The following table summarises the distance to the site's neighbours, change in volume per atom and density of states near the Fermi level of 13 zirconium-doped crystals, each calculated with HSE06 as implemented in the unnamed plane-wave code.

```
crystal,crystal structure,defect,mean distance to neighbours (Å),change in volume (%),DOS within 0.4 eV of the Fermi level (states/eV per atom)
CoPtO2,R-3m,"Zr-doped, cell of 28 atoms",2.06,2.260,0.13
Sc2C,CdI2 type,"Zr-doped, cell of 27 atoms",2.23,-0.290,0.57
Hf5N4,R-3m,"Zr-doped, cell of 36 atoms",2.29,0.140,0.35
HfB2,P6/mmm,"Zr-doped, cell of 24 atoms",2.52,0.366,0.09
NiSi2,fluorite,"Zr-doped, cell of 24 atoms",2.63,5.963,0.30
Ti5Ge3O,P6_3/mcm,"Zr-doped, cell of 36 atoms",2.68,1.475,0.38
Ru,hcp,"Zr-doped, cell of 36 atoms",2.72,1.498,0.63
Ti5Se4,I4/m,"Zr-doped, cell of 27 atoms",2.73,1.766,0.54
YB4,P4/mbm,"Zr-doped, cell of 40 atoms",2.78,-1.135,0.10
Au,fcc,"Zr-doped, cell of 27 atoms",2.91,0.817,0.32
Au5Sn,R32,"Zr-doped, cell of 24 atoms",2.92,-0.408,0.27
TiAg,P4/nmm,"Zr-doped, cell of 32 atoms",2.93,1.289,0.32
Hf2Ge,I4/mcm,"Zr-doped, cell of 24 atoms",3.22,0.188,0.30
```

For these crystals, the distance to the site's neighbours and the change in volume per atom appear to vary independently of each other. The largest distance to the site's neighbours in the table belongs to Zr-doped Hf2Ge, with 3.22 Å, and the smallest distance to the site's neighbours to Zr-doped CoPtO2, with 2.06 Å.